Point defects in crystals that contain titanium and their distance to the site's neighbours, density of states near the Fermi level and change in volume per atom

For 16 point defects in crystals that contain titanium, the distance to the site's neighbours, density of states near the Fermi level and change in volume per atom were calculated with PBE. The program used was VASP 6.6.1. The table below shows the results.

```
crystal,crystal structure,defect,mean distance to neighbours (Å),DOS within 0.4 eV of the Fermi level (states/eV per atom),change in volume (%)
TiTa3C4,Pm-3m,"Mn-doped, cell of 32 atoms",2.192,0.37,-0.387
TiTaNb2C2,P3m1,25% W,2.137,0.52,-0.276
Ti3WCN,Imm2,20% Mo,2.072,0.52,-0.004
Sr3Ti2NbO9,P4/mmm,"La-doped, cell of 30 atoms",2.781,0.22,0.025
MgTiCu2,P4/mmm,12.5% Ta,2.657,0.70,0.124
HfTi2N3,P-3m1,4.17% O,2.271,0.39,0.138
TiMo3CN3,P3m1,8.33% W,2.126,0.50,0.161
TiCrCo4,F-43m,"Ta-doped, cell of 24 atoms",2.781,1.48,0.224
TiWSi2,P-6m2,5.56% Ga,2.799,0.53,0.284
TiTa2NbC4,P2/m,12.5% Hf,2.255,0.32,0.679
HfTiH4,R-3m,25% Zr,2.043,0.40,0.755
Ti5Al2C3,R-3m,11.1% B,2.185,0.38,1.004
TiN,rock salt,"B-doped, cell of 32 atoms",2.138,0.42,1.028
TiSi2,Cmcm,10% Hf,2.731,0.30,1.591
Ti2O,CdI2 type,25% W,2.367,0.59,1.615
Ti3Ni4,R-3,12.5% Pt,2.595,0.94,3.264
```

For these crystals, the distance to the site's neighbours and the density of states near the Fermi level are not related in any obvious way.